### Computed mean nearest-neighbour distance, Young's modulus and elastic constant C11 for crystals of space group I-4m2 that contain phosphorus

We calculated the mean nearest-neighbour distance, Young's modulus and elastic constant C11 of 12 crystals of space group I-4m2 that contain phosphorus with PET-MAD-S 1.6 in UPET. The results are collected in the table. The mean atomic mass is derived from the composition and does not depend on the calculations.

<table>
<tr><th>crystal</th><th>mean atomic mass (u)</th><th>mean nearest-neighbour distance (Å)</th><th>Young's modulus (GPa)</th><th>C11 (GPa)</th></tr>
<tr><td>AlGa4P5</td><td>46.1</td><td>2.3613</td><td>121</td><td>152.2</td></tr>
<tr><td>AlGa2As2P</td><td>57.9</td><td>2.4146</td><td>106</td><td>134.5</td></tr>
<tr><td>Al5As4P</td><td>46.6</td><td>2.4373</td><td>103</td><td>133.2</td></tr>
<tr><td>Al3Ga2As4P</td><td>55.1</td><td>2.4356</td><td>103</td><td>130.9</td></tr>
<tr><td>Ga5As4P</td><td>67.9</td><td>2.4316</td><td>104</td><td>129.1</td></tr>
<tr><td>AlGa2SbP2</td><td>58.4</td><td>2.4333</td><td>102</td><td>126.9</td></tr>
<tr><td>GaIn2P3</td><td>65.4</td><td>2.4696</td><td>95</td><td>124.8</td></tr>
<tr><td>In2CuPS2</td><td>64.7</td><td>2.4221</td><td>71</td><td>118.5</td></tr>
<tr><td>GaIn2As2P</td><td>80.0</td><td>2.5212</td><td>80</td><td>107.3</td></tr>
<tr><td>In5As4P</td><td>90.5</td><td>2.6192</td><td>65</td><td>96.4</td></tr>
<tr><td>AlIn2Sb2P</td><td>88.5</td><td>2.6319</td><td>63</td><td>88.0</td></tr>
<tr><td>Ga2InBi2P</td><td>117.2</td><td>2.6301</td><td>58</td><td>73.9</td></tr>
</table>

The elastic constant C11 and the Young's modulus tend to rise together: a higher elastic constant C11 usually comes with a higher Young's modulus. The tendency fails for Al5As4P and Ga5As4P. Although Al5As4P has the higher elastic constant C11, 133.2 GPa against 129.1 GPa, its Young's modulus of 103 GPa is lower than the 104 GPa of Ga5As4P.

Of the crystals listed, AlGa4P5 has the highest elastic constant C11 (152.2 GPa) and Ga2InBi2P the lowest (73.9 GPa). Along Al5As4P 133.2 GPa, Ga5As4P 129.1 GPa, In5As4P 96.4 GPa, where a single element moves down its group, the elastic constant C11 drops at each step. Averaged over the 6 crystals that contain indium, the elastic constant C11 is 101.5 GPa, compared with 134.5 GPa for the rest. Not all of these crystals are necessarily accessible in practice. The calculations do not address this, and some structures are purely hypothetical.